The table below gives the maximum gap near the Fermi level and substitution energy of 10 mercury-doped crystals, all calculated with PBE in Quantum ESPRESSO.

| crystal | crystal structure | defect | max. gap near the Fermi level (eV) | substitution energy (eV) |
|---|---|---|---|---|
| Al2O3 | C2/m | Hg-doped, cell of 30 atoms | 3.0 | 9.258 |
| LiTaO3 | R3c | Hg-doped, cell of 40 atoms | 2.7 | 5.947 |
| AlGaO3 | R3c | Hg-doped, cell of 40 atoms | 2.6 | 6.245 |
| Li4AgCl5 | R-3m | Hg-doped, cell of 30 atoms | 2.0 | 3.902 |
| Al3GaAsP3 | Pmm2 | Hg-doped, cell of 32 atoms | 1.3 | 2.028 |
| Al4AsP3 | Amm2 | Hg-doped, cell of 32 atoms | 1.2 | 2.400 |
| AlCuTe2 | I-42d | Hg-doped, cell of 32 atoms | 0.9 | 1.071 |
| Y2ScInN4 | I-4m2 | Hg-doped, cell of 32 atoms | 0.4 | 2.547 |
| Al3GaSb4 | R3m | Hg-doped, cell of 32 atoms | 0.3 | 0.961 |
| GaCuSeS | I2_12_12_1 | Hg-doped, cell of 32 atoms | 0.2 | 1.548 |

At one end of the range stands Hg-doped Al2O3, with a maximum gap near the Fermi level of 3.0 eV. At the other stands Hg-doped GaCuSeS, with 0.2 eV. Crystals with a larger maximum gap near the Fermi level tend to have a higher substitution energy as well, although the relation is not strict. One exception is Hg-doped Al3GaAsP3: its maximum gap near the Fermi level of 1.3 eV is larger than the 0.4 eV of Hg-doped Y2ScInN4, but its substitution energy, 2.028 eV, is lower than that of Hg-doped Y2ScInN4, 2.547 eV. Averaged over the 3 crystals that contain oxygen, the maximum gap near the Fermi level is 2.8 eV. The remaining crystals average 0.9 eV.

The energies given are for neutral defects, with atoms added or removed by exchange with the pure elements.